## Computed mean nearest-neighbour distance, surface energy and density of states near the Fermi level across films that contain aluminium

The following table gives mean nearest-neighbour distance, surface energy and density of states near the Fermi level for each of 18 films that contain aluminium, as calculated at the PBEsol level in VASP 6.6.1.

| crystal | crystal structure | film | mean nearest-neighbour distance (Å) | surface energy (J/m²) | DOS within 0.2 eV of the Fermi level (states/eV per atom) |
|---|---|---|---|---|---|
| Al4Co2NiPt(110) | P4/mmm | 8.0 Å | 2.45 | 2.0 | 0.7 |
| MgAl2Cu(001) | Cmcm | 10.7 Å | 2.52 | 1.6 | 0.4 |
| LuAlNiRe(110) | F-43m | 4.4 Å | 2.53 | 1.3 | 0.9 |
| Nb3Al8(100) | C2/m | 9.2 Å | 2.69 | 2.1 | 0.5 |
| AlCo2Rh(110) | Pmmm | 6.3 Å | 2.50 | 1.9 | 1.2 |
| Al2Cu(001) | Immm | 8.3 Å | 2.66 | 1.1 | 0.3 |
| Al4Co3(001) | C2/m | 9.0 Å | 2.36 | 1.9 | 1.0 |
| TiAl(100) | P4/nmm | 5.6 Å | 2.69 | 1.7 | 1.0 |
| AlNiCu(110) | I4mm | 8.2 Å | 2.41 | 1.6 | 0.5 |
| Sc2Al(10-10) | P6_3/mmc | 8.4 Å | 2.83 | 1.6 | 1.0 |
| MgAl4(010) | P-1 | 18.8 Å | 2.80 | 1.0 | 0.4 |
| TiAl2(001) | Cmcm | 9.4 Å | 2.71 | 1.9 | 0.8 |
| VAl3(100) | I4/mmm | 3.7 Å | 2.63 | 2.1 | 0.8 |
| AlNi2As(010) | Pmc2_1 | 16.7 Å | 2.32 | 1.3 | 0.4 |
| Al3CoPtIr(110) | P4mm | 8.1 Å | 2.50 | 2.1 | 0.6 |
| Al5Cu(100) | Cmmm | 7.9 Å | 2.67 | 1.1 | 0.4 |
| TiAl4Ni(010) | Amm2 | 5.9 Å | 2.55 | 1.7 | 0.7 |
| LiAl2Rh(110) | Heusler | 8.5 Å | 2.56 | 1.5 | 0.4 |

At the upper end of the mean nearest-neighbour distance column stands Sc2Al(10-10) with 2.83 Å. At the lower end stands AlNi2As(010) with 2.32 Å. In this table, the mean nearest-neighbour distance and the surface energy show no clear relation to each other. TiAl(100) and Al5Cu(100) have nearly the same mean nearest-neighbour distance (2.69 Å and 2.67 Å), but their surface energy differs clearly: 1.7 J/m² against 1.1 J/m².